Here are 9 point defects in crystals that contain sulfur with their maximum shift of a host atom and outward shift of the neighbours. Every value comes from a MACE-MPA-0 calculation in MACE.

| crystal | crystal structure | defect | max. shift of a host atom (Å) | mean outward shift of neighbours (Å) |
|---|---|---|---|---|
| In2SeS | – | Se vacancy, sheet, cell of 35 atoms | 0.387 | −0.328 |
| Zn2SeS | P3m1 | S vacancy (site 1 of 3), cell of 47 atoms | 0.753 | −0.201 |
| MgZnCd2S4 | P3m1 | Cd vacancy (site 1 of 2), cell of 31 atoms | 0.196 | −0.181 |
| Na5CoSO2 | P4/mmm | O vacancy, cell of 35 atoms | 0.112 | −0.036 |
| TiWCS | P-6m2 | W vacancy, cell of 31 atoms | 0.099 | −0.017 |
| Zn3Cd2S5 | R3m | S vacancy (site 5 of 5), cell of 29 atoms | 0.741 | −0.007 |
| ZnHgS2 | R3m | S vacancy (next to 4 Zn), cell of 31 atoms | 0.689 | −0.006 |
| Ni3Sn2S2 | R-3m | S vacancy, cell of 27 atoms | 0.312 | 0.018 |
| Au2S | Pn-3m | Au-on-S antisite, cell of 24 atoms | 0.247 | 0.247 |

Sorting by outward shift of the neighbours does not put the maximum shift of a host atom in any recognisable order. The largest maximum shift of a host atom belongs to the S vacancy in Zn2SeS, at 0.753 Å, and the smallest maximum shift of a host atom to the W vacancy in TiWCS, at 0.099 Å.